For 12 crystals that contain lead, the density, mean nearest-neighbour distance and density of states near the Fermi level were computed with VASP using r2SCAN+rVV10. The values are collected in the table below. Unlike the other columns, the mean atomic mass requires no calculation, since it is fixed by the formula.

```json
[
  {"crystal": "PdPb2", "structure": "I4/mcm", "density (g/cm³)": 12.5, "mean nearest-neighbour distance (Å)": 2.952, "mean atomic mass (u)": 174, "DOS within 0.2 eV of the Fermi level (states/eV per atom)": 0.470},
  {"crystal": "PbSb", "structure": "P4/mmm", "density (g/cm³)": 8.8, "mean nearest-neighbour distance (Å)": 3.115, "mean atomic mass (u)": 164, "DOS within 0.2 eV of the Fermi level (states/eV per atom)": 0.592},
  {"crystal": "Lu2Pd2Pb", "structure": "P4/mbm", "density (g/cm³)": 12.1, "mean nearest-neighbour distance (Å)": 2.851, "mean atomic mass (u)": 154, "DOS within 0.2 eV of the Fermi level (states/eV per atom)": 0.496},
  {"crystal": "SnPbTe3", "structure": "R3m", "density (g/cm³)": 7.2, "mean nearest-neighbour distance (Å)": 3.011, "mean atomic mass (u)": 142, "DOS within 0.2 eV of the Fermi level (states/eV per atom)": 0.401},
  {"crystal": "CdPbSe2", "structure": "P4mm", "density (g/cm³)": 7.1, "mean nearest-neighbour distance (Å)": 2.774, "mean atomic mass (u)": 119, "DOS within 0.2 eV of the Fermi level (states/eV per atom)": 0.117},
  {"crystal": "CdPbSe2", "structure": "P-6m2", "density (g/cm³)": 5.7, "mean nearest-neighbour distance (Å)": 2.700, "mean atomic mass (u)": 119, "DOS within 0.2 eV of the Fermi level (states/eV per atom)": 0.297},
  {"crystal": "SiSn2Pb", "structure": "R3m", "density (g/cm³)": 6.0, "mean nearest-neighbour distance (Å)": 2.684, "mean atomic mass (u)": 118, "DOS within 0.2 eV of the Fermi level (states/eV per atom)": 0.087},
  {"crystal": "LiPb", "structure": "CsCl type", "density (g/cm³)": 8.2, "mean nearest-neighbour distance (Å)": 3.047, "mean atomic mass (u)": 107, "DOS within 0.2 eV of the Fermi level (states/eV per atom)": 0.313},
  {"crystal": "GePb2C2", "structure": "R3m", "density (g/cm³)": 9.0, "mean nearest-neighbour distance (Å)": 2.217, "mean atomic mass (u)": 102, "DOS within 0.2 eV of the Fermi level (states/eV per atom)": 0.384},
  {"crystal": "Mn3Pb", "structure": "Cu3Au type", "density (g/cm³)": 8.6, "mean nearest-neighbour distance (Å)": 2.936, "mean atomic mass (u)": 93, "DOS within 0.2 eV of the Fermi level (states/eV per atom)": 1.139},
  {"crystal": "MgPbS2", "structure": "P-6m2", "density (g/cm³)": 4.1, "mean nearest-neighbour distance (Å)": 2.527, "mean atomic mass (u)": 74, "DOS within 0.2 eV of the Fermi level (states/eV per atom)": 0.147},
  {"crystal": "MoPbO3", "structure": "cubic perovskite", "density (g/cm³)": 9.2, "mean nearest-neighbour distance (Å)": 2.159, "mean atomic mass (u)": 70, "DOS within 0.2 eV of the Fermi level (states/eV per atom)": 0.400}
]
```

- The density of states near the Fermi level ranges from 0.087 states/eV per atom for SiSn2Pb to 1.139 states/eV per atom for Mn3Pb.
- Broadly speaking, density and density of states near the Fermi level move together: the crystals whose density is higher mostly show a higher density of states near the Fermi level.
- Counter to this trend, the density of PdPb2 (12.5 g/cm³) is higher than that of Mn3Pb (8.6 g/cm³), and yet the density of states near the Fermi level of PdPb2 (0.470 states/eV per atom) is lower than that of Mn3Pb (1.139 states/eV per atom).